Nitrogen interstitials: calculated maximum gap near the Fermi level and maximum shift of a host atom

The maximum gap near the Fermi level and maximum shift of a host atom shown in the table for 8 nitrogen interstitials are not measured but computed, using PBE as implemented in VASP.

```json
[
  {"crystal": "ScAlInN3", "crystal structure": "P3m1", "defect": "N interstitial, cell of 25 atoms", "max. gap near the Fermi level (eV)": 0.519, "max. shift of a host atom (Å)": 0.6},
  {"crystal": "RuSb2", "crystal structure": "Pnnm", "defect": "N interstitial, +0.8% biaxial strain in the (001) plane, cell of 25 atoms", "max. gap near the Fermi level (eV)": 0.275, "max. shift of a host atom (Å)": 0.5},
  {"crystal": "ZnSiN2", "crystal structure": "R3m", "defect": "N interstitial, cell of 29 atoms", "max. gap near the Fermi level (eV)": 1.243, "max. shift of a host atom (Å)": 0.8},
  {"crystal": "Al3InN4", "crystal structure": "P-43m", "defect": "N interstitial, cell of 33 atoms", "max. gap near the Fermi level (eV)": 0.829, "max. shift of a host atom (Å)": 0.7},
  {"crystal": "YSc3In2N6", "crystal structure": "Pmm2", "defect": "N interstitial, cell of 25 atoms", "max. gap near the Fermi level (eV)": 0.512, "max. shift of a host atom (Å)": 0.5},
  {"crystal": "Si3Ge3N8", "crystal structure": "Imm2", "defect": "N interstitial, cell of 29 atoms", "max. gap near the Fermi level (eV)": 0.270, "max. shift of a host atom (Å)": 0.5},
  {"crystal": "Si3N4", "crystal structure": "P6_3/m", "defect": "N interstitial, cell of 29 atoms", "max. gap near the Fermi level (eV)": 2.037, "max. shift of a host atom (Å)": 0.8},
  {"crystal": "Li16Nb2N8O", "crystal structure": "R-3", "defect": "N interstitial, cell of 28 atoms", "max. gap near the Fermi level (eV)": 1.162, "max. shift of a host atom (Å)": 0.6}
]
```

A general trend links the two properties, in that a larger maximum gap near the Fermi level usually comes with a larger maximum shift of a host atom. Compare the N interstitial in Li16Nb2N8O with the N interstitial in Al3InN4: the N interstitial in Li16Nb2N8O has the larger maximum gap near the Fermi level, 1.162 eV against 0.829 eV, while its maximum shift of a host atom of 0.6 Å is smaller than the 0.7 Å of the N interstitial in Al3InN4. Of all the crystals in the table, the N interstitial in Si3N4 has the largest maximum gap near the Fermi level, at 2.037 eV, whereas the N interstitial in Si3Ge3N8 has the smallest maximum gap near the Fermi level, at 0.270 eV.